For 8 crystals that contain tin, we compute the Poisson's ratio and transverse speed of sound with PET-MAD-S 1.6, using UPET, and collect the results in the table below.

<table>
<tr><th>crystal</th><th>structure</th><th>Poisson's ratio</th><th>transverse speed of sound (km/s)</th></tr>
<tr><td>MgCu2SnTe4</td><td>I-4</td><td>0.34</td><td>1.766</td></tr>
<tr><td>CdSn2Pb3S6</td><td>Pm</td><td>0.29</td><td>1.793</td></tr>
<tr><td>Si4Ge4SnPb3</td><td>P1</td><td>0.30</td><td>2.034</td></tr>
<tr><td>ZnCdSnPbAs4</td><td>I-4</td><td>0.30</td><td>2.035</td></tr>
<tr><td>SrSnSe2</td><td>Fd-3m</td><td>0.25</td><td>2.376</td></tr>
<tr><td>GeSn2C</td><td>Cm</td><td>0.27</td><td>2.631</td></tr>
<tr><td>Si4Ge4SnC</td><td>R3m</td><td>0.28</td><td>3.101</td></tr>
<tr><td>Si21GeSn2</td><td>Cmm2</td><td>0.28</td><td>3.780</td></tr>
</table>

- The Poisson's ratio and the transverse speed of sound mostly move in opposite directions: a higher Poisson's ratio usually comes with a lower transverse speed of sound.
- Si21GeSn2 does not follow this trend. Its Poisson's ratio is higher than that of SrSnSe2 (0.28 against 0.25), but its transverse speed of sound is higher (3.780 km/s against 2.376 km/s).
- The Poisson's ratio ranges from 0.25 for SrSnSe2 up to 0.34 for MgCu2SnTe4.